Germanium vacancies in crystals that contain germanium: computed outward shift of the neighbours, maximum shift of a host atom and defect formation energy

The following table holds the outward shift of the neighbours, maximum shift of a host atom and defect formation energy of 9 germanium vacancies in crystals that contain germanium. All values come from calculations with PET-OMat-S in UPET.

| crystal | crystal structure | defect | mean outward shift of neighbours (Å) | max. shift of a host atom (Å) | defect formation energy (eV) |
|---|---|---|---|---|---|
| Ge11Pb | P3m1 | Ge vacancy (site 3 of 11), cell of 47 atoms | -0.622 | 2.391 | 0.08 |
| Si3Ge7C4 | R3m | Ge vacancy (site 5 of 7), cell of 41 atoms | -0.366 | 0.420 | -1.28 |
| Si2Ge | Imm2 | Ge vacancy, cell of 29 atoms | -0.341 | 0.496 | 3.58 |
| Ge | P6_3/mmc | Ge vacancy, cell of 35 atoms | -0.304 | 0.308 | 2.49 |
| Si3Ge2 | R3m | Ge vacancy (site 1 of 4), cell of 39 atoms | -0.257 | 0.479 | 3.31 |
| Si11Ge | P3m1 | Ge vacancy, cell of 47 atoms | -0.160 | 0.193 | 3.48 |
| VGe3 | Pm-3n | Ge vacancy, cell of 31 atoms | -0.084 | 0.295 | -0.24 |
| Zr3Ti3SiGe2 | P-62m | Ge vacancy, cell of 26 atoms | -0.010 | 0.110 | 3.85 |
| SiGe5N8 | Cc | Ge vacancy (site 5 of 5), cell of 27 atoms | 0.030 | 0.239 | 8.88 |

In most cases a larger maximum shift of a host atom comes with a smaller outward shift of the neighbours. A case that does not fit is the comparison of the Ge vacancy in Si2Ge (maximum shift of a host atom 0.496 Å, outward shift of the neighbours -0.341 Å) with the Ge vacancy in Si3Ge7C4 (maximum shift of a host atom 0.420 Å, outward shift of the neighbours -0.366 Å), where the larger maximum shift of a host atom is accompanied by a larger outward shift of the neighbours. For the 6 crystals that contain silicon, the mean maximum shift of a host atom is 0.323 Å, compared with 0.998 Å for the rest.